## Table of crystals that contain carbon with their maximum zone-centre phonon frequency without LO shift, elastic constant C33 and elastic constant C11

Below you'll find maximum zone-centre phonon frequency without LO shift, elastic constant C33 and elastic constant C11 for 20 crystals that contain carbon. These are calculated values (SevenNet-0, run in SevenNet).

| crystal | structure | max. phonon at Γ, no LO shift (cm⁻¹) | C33 (GPa) | C11 (GPa) |
|---|---|---|---|---|
| ErNbInC | P6_3mc | 465.13 | 200 | 155 |
| Zr4AlGeC2 | P-6m2 | 486.91 | 179 | 173 |
| Si5Ge6C | P3m1 | 532.94 | 144 | 102 |
| ZrTaCN | R-3m | 534.29 | 400 | 397 |
| HfTiC | R3m | 541.50 | 164 | 251 |
| Hf2VCN2 | P-3m1 | 553.39 | 412 | 367 |
| Mg2Cu2CO | R3m | 578.69 | 92 | 109 |
| Ti2Mo2SiC3 | P6_3/mmc | 583.00 | 325 | 263 |
| Mo4BP2C | P-3m1 | 584.27 | 366 | 334 |
| Mn6GaCdC2 | P4/mmm | 605.62 | 212 | 176 |
| Zr6C5N | P-3m1 | 651.04 | 395 | 413 |
| NbCrC2 | R-3m | 658.64 | 316 | 379 |
| TiSiC2 | P-4m2 | 674.74 | 212 | 320 |
| NbCr2CN2 | P3m1 | 711.24 | 520 | 242 |
| Na2GaBC2 | P-6m2 | 797.66 | 78 | 173 |
| Si5Ge2PbC4 | P3m1 | 829.61 | 63 | 122 |
| TiVCr2C2 | P4mm | 836.23 | 399 | 424 |
| HfSi3C4 | P3m1 | 849.24 | 363 | 347 |
| CuSeCN | P6_3mc | 2145.85 | 118 | 32 |
| NaAuC2N2 | R-3 | 2181.79 | 91 | 24 |

There is a general tendency for the elastic constant C33 to be higher where the elastic constant C11 is higher, with some exceptions. One exception is NbCrC2 compared with NbCr2CN2: the elastic constant C11 of NbCrC2 is higher (379 GPa against 242 GPa), but its elastic constant C33 is lower, at 316 GPa against 520 GPa. The mean elastic constant C33 is 412 GPa among the 3 crystals that contain chromium and 224 GPa among the remaining ones.